Below are 10 films with (0001) faces. The minimum direct gap, mean nearest-neighbour distance and electron affinity shown for them are PBEsol results from GPAW.

| crystal | crystal structure | film | minimum direct gap (eV) | mean nearest-neighbour distance (Å) | electron affinity (eV) |
|---|---|---|---|---|---|
| Na3Bi(0001) | P6_3/mmc | 9.6 Å | 0.16 | 3.1420 | 2.703 |
| Na3Sb(0001) | P6_3/mmc | 14.2 Å | 0.56 | 3.0887 | 2.279 |
| CaMg2Bi2(0001) | P-3m1 | 7.6 Å | 0.74 | 2.9146 | 3.189 |
| Li3Bi(0001) | P6_3/mmc | 4.2 Å | 0.93 | 2.6698 | 2.057 |
| Ga2Se3(0001) | P6_122 | 16.0 Å | 0.96 | 2.3998 | 4.859 |
| In2O3(0001) | R-3c | 14.6 Å | 1.24 | 2.0930 | 5.174 |
| Rh2O3(0001) | R-3c | 6.9 Å | 0.33 | 1.9680 | 4.611 |
| MgGeO3(0001) | R-3 | 13.8 Å | 3.94 | 1.9056 | 2.010 |
| B6As(0001) | R-3m | 7.9 Å | 1.32 | 1.7450 | 4.275 |
| SiO2(0001) | P3_121 | 12.7 Å | 3.78 | 1.6107 | 4.694 |

The minimum direct gap and the mean nearest-neighbour distance tend to go opposite ways. A larger minimum direct gap usually comes with a smaller mean nearest-neighbour distance. There can be exceptions. Li3Bi(0001) and Rh2O3(0001) break the pattern. The minimum direct gap of Li3Bi(0001) is larger: 0.93 eV against 0.33 eV. But its mean nearest-neighbour distance is larger: 2.6698 Å against 1.9680 Å. In the table, Na3Bi(0001) has the largest mean nearest-neighbour distance. That value is 3.1420 Å. At the other end sits SiO2(0001), with 1.6107 Å.